Table of maximum zone-centre phonon frequency without LO shift, minimum optical phonon frequency, formation energy and lattice parameter c for 7 crystals of space group R-3m that contain tellurium. The calculations were done in the unnamed code with PBE.

| crystal | max. phonon at Γ, no LO shift (cm⁻¹) | min. optical phonon at Γ (cm⁻¹) | formation energy (eV/atom) | c (Å) |
|---|---|---|---|---|
| AlCuTe2 | 254 | 46.04 | −0.137 | 19.5658 |
| KBiTe2 | 123 | 61.31 | −0.626 | 24.9570 |
| AlAgTe2 | 261 | 48.92 | −0.212 | 20.7245 |
| CdPbTe2 | 106 | 34.76 | −0.342 | 21.9320 |
| AlInTe2 | 255 | 49.68 | −0.297 | 23.3500 |
| LiBiTe2 | 182 | 48.14 | −0.525 | 21.3243 |
| AlAuTe2 | 238 | 50.51 | −0.155 | 20.1251 |

In most cases the crystal with the higher formation energy has the smaller lattice parameter c. Not every pair follows it. For AlInTe2 the formation energy is −0.297 eV/atom and for LiBiTe2 it is −0.525 eV/atom, but the lattice parameter c of AlInTe2 (23.3500 Å) is larger than that of LiBiTe2 (21.3243 Å). In the series AlCuTe2 −0.137 eV/atom, AlAgTe2 −0.212 eV/atom, AlAuTe2 −0.155 eV/atom, one element moves down its group, but the formation energy neither rises nor falls all the way.